We calculated the mean nearest-neighbour distance and density of states near the Fermi level of 11 crystals of space group P4mm with vdW-DF-cx in SIESTA 5.4.2. The results are collected in the table below. Unlike the other columns, the mean atomic mass is fixed by the formula and needs no calculation.

| crystal | mean nearest-neighbour distance (Å) | DOS within 0.2 eV of the Fermi level (states/eV per atom) | mean atomic mass (u) |
|---|---|---|---|
| ZnSnTe2 | 2.86 | 0.4 | 109.8 |
| Mn4Te3Se | 2.51 | 0.8 | 85.2 |
| Fe4Te3Se | 2.51 | 0.7 | 85.6 |
| CuSnO2 | 2.05 | 0.5 | 53.6 |
| ZnSnS2 | 2.53 | 0.2 | 62.1 |
| Cu4Te3Se | 2.57 | 0.6 | 89.5 |
| Ni3Ag3Sn2 | 2.67 | 0.6 | 92.1 |
| In2BiSb | 3.08 | 0.3 | 140.1 |
| ZnSnSe2 | 2.67 | 0.3 | 85.5 |
| CuSn3O4 | 2.15 | 0.2 | 60.5 |
| Ta4CBr | 2.49 | 0.7 | 136.0 |

Among these crystals, the mean nearest-neighbour distance ranges from 2.05 Å for CuSnO2 to 3.08 Å for In2BiSb. In general, the mean nearest-neighbour distance is larger where the mean atomic mass is higher, although there are exceptions. The tendency does not hold for Ta4CBr and ZnSnSe2. For Ta4CBr, the mean atomic mass is 136.0 u and the mean nearest-neighbour distance is 2.49 Å. For ZnSnSe2, they are 85.5 u and 2.67 Å. So Ta4CBr has the higher mean atomic mass but the smaller mean nearest-neighbour distance. Consider the series ZnSnS2 2.53 Å, ZnSnSe2 2.67 Å, ZnSnTe2 2.86 Å. One element is replaced by the next one down the same group, and each time the mean nearest-neighbour distance increases.